Crystals with the bcc structure and their calculated lattice parameter a and density

For 6 crystals with the bcc structure, the lattice parameter a and density given below were calculated at the PBE+D4 level using GPAW 26.7.0.

| crystal | a (Å) | density (g/cm³) |
|---|---|---|
| Bi | 3.9184 | 11.5 |
| Ni | 2.7299 | 9.6 |
| Fe | 2.8164 | 8.3 |
| Sn | 3.7345 | 7.6 |
| V | 2.9823 | 6.4 |
| Ti | 3.2296 | 4.7 |

Among the crystals listed, Bi has the largest lattice parameter a (3.9184 Å) and Ni the smallest (2.7299 Å). Within this set, the lattice parameter a shows no consistent dependence on the density.